**Gallium-doped crystals: distance to the site's neighbours, substitution energy and change in volume per atom**

For 11 gallium-doped crystals, we calculated the distance to the site's neighbours, substitution energy and change in volume per atom with PET-OMAD-S in UPET 0.3.1, and the results are collected in the table below.

| crystal | crystal structure | defect | mean distance to neighbours (Å) | substitution energy (eV) | change in volume (%) |
|---|---|---|---|---|---|
| BiSb3 | R3m | Ga-doped, cell of 28 atoms | 2.972 | 0.19 | -1.67 |
| Mg | fcc | Ga-doped, cell of 27 atoms | 3.113 | -0.22 | -1.12 |
| InMo6As | Pm-3 | Ga-doped, cell of 32 atoms | 2.739 | -1.51 | -1.10 |
| CdZnS2 | P-4m2 | Ga-doped, cell of 32 atoms | 2.316 | 0.37 | -0.84 |
| ZnCu2GeTe4 | I-4 | Ga-doped, cell of 40 atoms | 2.635 | -0.74 | -0.27 |
| ZrAl3 | I4/mmm | Ga-doped, cell of 36 atoms | 2.911 | -0.09 | -0.19 |
| AlP | zinc blende | Ga-doped, cell of 32 atoms | 2.362 | 0.35 | -0.10 |
| Zn2Al5 | C2/m | Ga-doped, +1.5% biaxial strain in the (001) plane, cell of 35 atoms | 2.865 | -0.06 | 0.17 |
| Si3Ge | P3m1 | Ga-doped, cell of 36 atoms | 2.390 | 0.24 | 0.47 |
| SnGeSiC | R3m | Ga-doped, cell of 28 atoms | 1.994 | 0.69 | 0.49 |
| Ti7PtSi8 | Pm | Ga-doped, cell of 32 atoms | 2.626 | 0.35 | 0.61 |

With few exceptions, the substitution energy is lower where the distance to the site's neighbours is larger. Exceptions do occur. Ga-doped BiSb3 has a larger distance to the site's neighbours than Ga-doped ZnCu2GeTe4 (2.972 Å against 2.635 Å), yet its substitution energy is higher (0.19 eV against -0.74 eV). In Ga-doped Mg and Ga-doped InMo6As we find one more exception: Ga-doped Mg has the larger distance to the site's neighbours (3.113 Å vs. 2.739 Å), while its substitution energy is higher (-0.22 eV vs. -1.51 eV). Of the crystals in the table, 3 contain silicon. Their mean distance to the site's neighbours is 2.337 Å, whereas that of the others is 2.739 Å.

Defect energies are reported for neutral defects, with atoms exchanged with the pure elements.